Results for crystals of three elements: Debye temperature and Young's modulus

Here we have 9 crystals of three elements. Their Debye temperature and Young's modulus were computed with LDA, using VASP 6.6.1.

```
crystal	elastic Debye temperature (K)	Young's modulus (GPa)
SrSnO3 (cubic perovskite)	551	250.3
TiTaSi2 (Pmmm)	417	198.4
HfSiC2 (P3m1)	418	171.5
HfRhBi (half-Heusler)	257	155.0
Mg8Si3Ge (Pm-3m)	527	108.9
Y4Se3S (Pm-3m)	309	105.0
Zn3BeSe4 (P-43m)	310	89.3
SrClF (P4/nmm)	337	79.5
Cd3HgTe4 (P-43m)	158	40.5
```

The highest Debye temperature in the table belongs to SrSnO3 (551 K), the lowest to Cd3HgTe4 (158 K). The Debye temperature and the Young's modulus move in the same direction for most of these crystals, with a higher Debye temperature generally meaning a higher Young's modulus.

Look at SrClF and HfRhBi to see that the rule is not strict: SrClF has a higher Debye temperature (337 K against 257 K), but a lower Young's modulus (79.5 GPa against 155.0 GPa). A further counterexample: Mg8Si3Ge has a higher Debye temperature than TiTaSi2, 527 K compared with 417 K, and still its Young's modulus (108.9 GPa) is lower than that of TiTaSi2 (198.4 GPa). The 3 crystals that contain silicon have a mean Debye temperature of 454 K, and the others one of 320 K.